Below are maximum atomic spin moment and gap between filled and empty levels of 9 point defects in crystals that contain germanium. They come from PBE+D3(BJ) calculations run in SIESTA 5.4.2. All structures come from an earlier relaxation with PBE.

```
crystal     crystal structure                                                                defect  max. spin moment of an atom (μB)  gap between filled and empty levels (eV)
Si4GeSnN8                  Pm                            Si vacancy (site 1 of 4), cell of 27 atoms                             0.854                                      0.00
Si2Ge3SnN8                 Pm                            Ge vacancy (site 3 of 3), cell of 27 atoms                             0.835                                      0.00
Mg2GeSnO6                  R3                                          Ge vacancy, cell of 39 atoms                             0.613                                      0.00
Si5GeN8                    Pm                                             C-doped, cell of 28 atoms                             0.548                                      0.49
Ge2AsP                      –                                                       16.7% Si, sheet                             0.518                                      0.44
BaHgGeSe4                Ama2                                             B-doped, cell of 28 atoms                             0.387                                      0.06
Si2GeN4                P2_1/m                                            Se-doped, cell of 28 atoms                             0.365                                      0.06
BaGeF6                   R-3m  Al-doped, +1.6% biaxial strain in the (0001) plane, cell of 32 atoms                             0.142                                      0.02
Mg2SiGeO6                  R3                                            In-doped, cell of 40 atoms                             0.091                                      0.00
```

The maximum atomic spin moment and the gap between filled and empty levels show no clear relation in this table.